# Computed formation energy and volume per atom for crystals that contain silicon

The following table gives the formation energy and volume per atom for 11 crystals that contain silicon. Every entry is the result of an r2SCAN calculation performed with the unnamed plane-wave code.

```
crystal               formation energy (eV/atom)  volume per atom (Å³)
ZnSiBi2 (I-42d)                            0.197                30.586
Si5Sn3 (R3m)                               0.142                25.353
Hf6Ta2Si2GeC (C2)                         −0.518                17.050
Zn2Si (antifluorite)                       0.114                16.601
Mo5Si3 (I4/mcm)                           −0.399                14.218
TiVSi3Ge (C222)                           −0.398                13.669
Ni3PdSi2Ge2 (Pm)                          −0.370                13.350
NiRu3SiGe (Pmn2_1)                        −0.240                12.854
CoNi3Si8 (Imma)                           −0.403                12.764
CoNiSi2 (Pmc2_1)                          −0.460                11.676
Ti4SiC3 (P6_3/mmc)                        −0.995                11.552
```

Looking down the table, I see that the crystals with a larger volume per atom mostly show a higher formation energy too. I note an exception in Hf6Ta2Si2GeC and NiRu3SiGe. Although Hf6Ta2Si2GeC has a larger volume per atom (17.050 Å³) than NiRu3SiGe (12.854 Å³), its formation energy of −0.518 eV/atom is lower than the −0.240 eV/atom found for NiRu3SiGe. The highest formation energy in the table belongs to ZnSiBi2 and the lowest to Ti4SiC3.